## Computed values of density of states near the Fermi level, mean nearest-neighbour distance, density and formation energy for crystals of four elements

The table below lists the density of states near the Fermi level, mean nearest-neighbour distance, density and formation energy of 12 crystals of four elements, calculated with PBE in GPAW. Whether each of these crystals can be made is not settled by such calculations, and several exist only on paper.

| crystal | structure | DOS within 0.2 eV of the Fermi level (states/eV per atom) | mean nearest-neighbour distance (Å) | density (g/cm³) | formation energy (eV/atom) |
|---|---|---|---|---|---|
| Be3InBi2P | P-6m2 | 0.364 | 2.4708 | 6.3 | 0.176 |
| TaNbMnMo3 | R3m | 1.112 | 2.7262 | 10.5 | 0.024 |
| CoNiCu4Sn2 | Amm2 | 0.574 | 2.5787 | 9.1 | 0.004 |
| ZnCoNiSn | P4mm | 0.516 | 2.6015 | 9.0 | -0.022 |
| Au4SiPbP4 | Amm2 | 0.313 | 2.3835 | 9.1 | -0.023 |
| Cu2AgAuSn2 | I4mm | 0.337 | 2.7264 | 9.8 | -0.030 |
| Ta3NbSiC3 | Immm | 0.449 | 2.2524 | 11.5 | -0.199 |
| Hg2Sn2TeS3 | Pmmm | 0.297 | 2.8567 | 7.1 | -0.200 |
| WMoSi2Ge2 | Amm2 | 0.155 | 2.6482 | 9.2 | -0.203 |
| Ni3PtSi2Pb2 | Pm | 0.367 | 2.4253 | 10.6 | -0.230 |
| ZrTiNb2Si4 | Pmm2 | 0.561 | 2.6347 | 5.6 | -0.421 |
| K2FeCoSe4 | C2 | 0.482 | 2.6069 | 3.8 | -0.669 |

The density of states near the Fermi level ranges from 0.155 states/eV per atom for WMoSi2Ge2 to 1.112 states/eV per atom for TaNbMnMo3. The density of states near the Fermi level and the formation energy do not appear to be related in any clear way here. For Be3InBi2P and Ni3PtSi2Pb2 the density of states near the Fermi level is 0.364 states/eV per atom and 0.367 states/eV per atom, nearly equal, whereas the formation energy is clearly different, 0.176 eV/atom and -0.230 eV/atom. For the 3 entries that contain niobium, the density of states near the Fermi level averages 0.707 states/eV per atom. The remaining entries average 0.378 states/eV per atom.